Computed values for point defects in crystals that contain tellurium: maximum shift of a host atom and outward shift of the neighbours

Each row of the table is one of 16 point defects in crystals that contain tellurium. The maximum shift of a host atom and outward shift of the neighbours are given for each. The calculations used PBEsol and were run in VASP.

| crystal | crystal structure | defect | max. shift of a host atom (Å) | mean outward shift of neighbours (Å) |
|---|---|---|---|---|
| MgHgTeSe | R3m | Mg vacancy, cell of 27 atoms | 0.376 | −0.077 |
| ZnHg2Te2S | Imm2 | Te-on-S antisite, cell of 30 atoms | 0.308 | 0.229 |
| Mg2TeSe | Pmn2_1 | Mg vacancy (next to 1 Se and 3 Te), cell of 31 atoms | 0.767 | −0.354 |
| Mn2ZnTe3 | P-3m1 | Zn-on-Te antisite (next to 6 Mn), cell of 24 atoms | 0.160 | −0.160 |
| Sn4Te3SeS4 | R3m | S vacancy (site 1 of 2), cell of 23 atoms | 0.328 | 0.310 |
| Sb4Te3Se3 | – | Sb vacancy (site 1 of 4), sheet, cell of 19 atoms | 2.548 | −0.488 |
| ZnCdTe2 | I-42d | Cd vacancy, cell of 31 atoms | 0.242 | −0.234 |
| HgCdTe2 | P3m1 | Cd-on-Te antisite (next to 1 Cd and 3 Hg), cell of 36 atoms | 0.310 | 0.033 |
| HgTe | zinc blende | Te vacancy, cell of 31 atoms | 0.602 | 0.602 |
| Al2TeSe | – | Se vacancy, sheet, cell of 35 atoms | 0.330 | −0.285 |
| Hg2TeSe | R3m | Te vacancy, cell of 27 atoms | 0.858 | −0.439 |
| Bi4P2Te5Se | P3m1 | Bi vacancy (site 2 of 4), cell of 35 atoms | 0.184 | 0.029 |
| MgZnCd3Te5 | R3m | Zn-on-Cd antisite (site 1 of 3), cell of 30 atoms | 0.174 | −0.141 |
| PdPtTe2Se2 | P3m1 | Te vacancy (site 4 of 4), cell of 35 atoms | 0.172 | −0.036 |
| BiSb3Te2Se4 | – | Se vacancy (site 1 of 4), sheet, cell of 19 atoms | 0.107 | −0.031 |
| Zn3Hg3TeSe5 | P3m1 | Se-on-Hg antisite (next to 4 Se), cell of 36 atoms | 1.022 | −0.006 |

In this table, knowing the maximum shift of a host atom of a crystal tells you little about its outward shift of the neighbours. The two are not clearly linked. The maximum shift of a host atom of the S vacancy in Sn4Te3SeS4 is 0.328 Å. That of the Se vacancy in Al2TeSe is 0.330 Å, almost the same. The outward shift of the neighbours values are 0.310 Å and −0.285 Å. These differ clearly. Which crystal has the largest outward shift of the neighbours? It is the Te vacancy in HgTe, at 0.602 Å. The smallest belongs to the Sb vacancy in Sb4Te3Se3, at −0.488 Å.